### Crystals that contain hafnium: transverse speed of sound, maximum zone-centre phonon frequency without LO shift and elastic constant C12

Below are 7 crystals that contain hafnium. For each, the table gives transverse speed of sound, maximum zone-centre phonon frequency without LO shift and elastic constant C12 as calculated with PET-OMAD-S in UPET.

\begin{tabular}{lrrrr}
\hline
crystal & structure & transverse speed of sound (km/s) & max. phonon at Γ, no LO shift (cm⁻¹) & C12 (GPa) \\
\hline
Zr2Hf3N5 & R-3m & 3.6 & 565.63 & 140.5 \\
Hf2Mo3N5 & R-3m & 2.2 & 549.05 & 275.1 \\
Hf2TiNb2N5 & I4mm & 3.8 & 659.43 & 248.7 \\
Zr3Hf3Al6C10 & P-3m1 & 4.6 & 802.44 & 121.8 \\
HfCuAgHgS4 & I-4 & 1.5 & 367.88 & 64.4 \\
HfSi5C6 & R3 & 5.0 & 847.46 & 147.7 \\
HfCo2Si2 & I4/mmm & 3.4 & 527.28 & 138.7 \\
\hline
\end{tabular}

The maximum zone-centre phonon frequency without LO shift follows the transverse speed of sound in most cases. A higher transverse speed of sound tends to mean a higher maximum zone-centre phonon frequency without LO shift. HfCo2Si2 goes against this: its transverse speed of sound is higher than that of Hf2Mo3N5 (3.4 km/s against 2.2 km/s), yet its maximum zone-centre phonon frequency without LO shift is lower (527.28 cm⁻¹ against 549.05 cm⁻¹). The highest transverse speed of sound is that of HfSi5C6, at 5.0 km/s. The lowest transverse speed of sound is that of HfCuAgHgS4, at 1.5 km/s.